Defect formation energy and outward shift of the neighbours of point defects in crystals that contain silicon

Calculations with r2SCAN, run in VASP, provide the defect formation energy and outward shift of the neighbours of the 14 point defects in crystals that contain silicon listed below.

```
crystal	crystal structure	defect	defect formation energy (eV)	mean outward shift of neighbours (Å)
TiSiC2	P3m1	Ti vacancy (site 3 of 3), cell of 35 atoms	7.817	0.089
Si4Ge	Imma	Si vacancy (site 2 of 4), cell of 29 atoms	3.584	-0.119
Si3Ge2	R3m	Ge vacancy (site 4 of 4), cell of 29 atoms	3.292	-0.627
Si9Sn	R3m	Sn-on-Si antisite (site 6 of 9), cell of 30 atoms	-0.328	0.169
Si2Ge3Sn	P3m1	Ge-on-Sn antisite, cell of 24 atoms	-0.310	-0.118
PdPtSi	I-4m2	Pd-on-Pt antisite, cell of 24 atoms	0.259	0.019
Si	Cmcm	Si vacancy (site 2 of 3), cell of 35 atoms	4.230	-0.080
SiGeN2O	Cc	Si-on-Ge antisite, cell of 30 atoms	-2.898	-0.100
Si3Ge4Sn3	R3m	Ge-on-Si antisite (next to 1 Ge and 3 Si), cell of 30 atoms	-0.136	0.045
Al2SiO5	P-1	Al-on-Si antisite (site 1 of 2), cell of 32 atoms	2.457	0.107
V2SiS2N2	P-6m2	Si-on-S antisite, cell of 28 atoms	3.138	-0.006
HfTa2Si6	C222	Ta-on-Hf antisite, cell of 36 atoms	0.160	-0.019
Si7Ge2C3	Cm	Si vacancy (site 7 of 7), cell of 35 atoms	3.300	0.342
Hf3Si3P8	C2	Hf-on-Si antisite (6-fold site), cell of 28 atoms	-2.693	0.118
```

The outward shift of the neighbours is largest for the Si vacancy in Si7Ge2C3, with 0.342 Å, and smallest for the Ge vacancy in Si3Ge2, with -0.627 Å. The values of the outward shift of the neighbours and the defect formation energy vary independently of each other in this table, as far as can be seen. Each defect is taken to be neutral, and its energy is for atoms exchanged with the pure elements.